## Calculated mean nearest-neighbour distance and net spin moment per atom of films with (10-10) faces

Calculated with PBEsol in VASP, the mean nearest-neighbour distance and net spin moment per atom of 16 films with (10-10) faces are set out below.

```
crystal            crystal structure                     film  mean nearest-neighbour distance (Å)  net moment per atom (μB)
MnCoS2(10-10)                  P-3m1                    8.5 Å                               2.2278                     0.544
FeCo(10-10)                     R-3m                    3.6 Å                               2.3799                     2.251
NiCu(10-10)                     R-3m                    5.7 Å                               2.4088                     0.159
FeNi(10-10)                     R-3m                    5.7 Å                               2.4115                     1.721
CoPd(10-10)                     R-3m                    6.1 Å                               2.4467                     1.112
CoRh(10-10)                     R-3m                    5.3 Å                               2.4589                     1.238
NiPt(10-10)                     R-3m                    3.9 Å                               2.4727                     0.506
CoPt(10-10)                     R-3m                    3.8 Å                               2.4727                     1.208
CoCuSn2(10-10)                 P-3m1                    3.4 Å                               2.5044                     0.166
CoSn(10-10)                   P6/mmm                    6.0 Å                               2.5076                     0.189
FeSb(10-10)                NiAs type                   13.7 Å                               2.5109                     0.723
MnPdGe(10-10)                  P-62m                   16.3 Å                               2.5334                     1.153
Cr3NiSb4(10-10)                P-3m1                   10.3 Å                               2.6196                     1.114
MnCrTe2(10-10)                 P-3m1                   10.6 Å                               2.7468                     1.845
Cs2ScCoBr6(10-10)              P-3m1                   13.1 Å                               2.8056                     0.200
Zr3Ti(10-10)                       –  11 Å, Ti at the surface                               3.0022                     0.304
```

Of the crystals listed, FeCo(10-10) has the largest net spin moment per atom (2.251 μB) and NiCu(10-10) the smallest net spin moment per atom (0.159 μB). Within this set of crystals, the mean nearest-neighbour distance cannot be read off from the net spin moment per atom. The 3 crystals that contain iron have a mean net spin moment per atom of 1.565 μB, against 0.749 μB for the rest.